Each row gives the maximum shift of a host atom, outward shift of the neighbours and defect formation energy of one of 7 point defects in crystals that contain silicon, as calculated with SevenNet-l3i5 in SevenNet.

\begin{tabular}{lrrrrr}
\hline
crystal & crystal structure & defect & max. shift of a host atom (Å) & mean outward shift of neighbours (Å) & defect formation energy (eV) \\
\hline
ZrSiC2 & R3m & C-on-Si antisite, cell of 28 atoms & 0.45 & -0.4 & 4.464 \\
Zn2SiO4 & I-42d & O vacancy, cell of 27 atoms & 0.35 & -0.1 & 5.177 \\
SiC & P6\_3mc & C vacancy (site 2 of 2), cell of 71 atoms & 0.07 & -0.1 & 2.278 \\
SiGe & Imm2 & Si-on-Ge antisite (site 5 of 5), cell of 30 atoms & 0.05 & 0.0 & 0.072 \\
Si9Ge & Cm & Ge-on-Si antisite (site 7 of 9), cell of 30 atoms & 0.04 & 0.0 & -0.038 \\
Si4Ge3C & R3m & Ge-on-Si antisite (site 3 of 4), cell of 32 atoms & 0.07 & 0.1 & 0.356 \\
NdRh2Si2 & I4/mmm & Nd-on-Rh antisite, cell of 25 atoms & 0.32 & 0.3 & 3.929 \\
\hline
\end{tabular}

Maximum shift of a host atom and defect formation energy tend to rise together in this table. The C-on-Si antisite in ZrSiC2 and the O vacancy in Zn2SiO4 do not fit. The maximum shift of a host atom is larger for the C-on-Si antisite in ZrSiC2 (0.45 Å against 0.35 Å), while the defect formation energy of the C-on-Si antisite in ZrSiC2 is lower (4.464 eV against 5.177 eV). Mean defect formation energy: 0.130 eV for the 3 crystals that contain germanium, 3.962 eV for the rest. Defect formation energy ranges from -0.038 eV for the Ge-on-Si antisite in Si9Ge to 5.177 eV for the O vacancy in Zn2SiO4. Only neutral defects are considered, and atoms are taken from or given to the pure elements.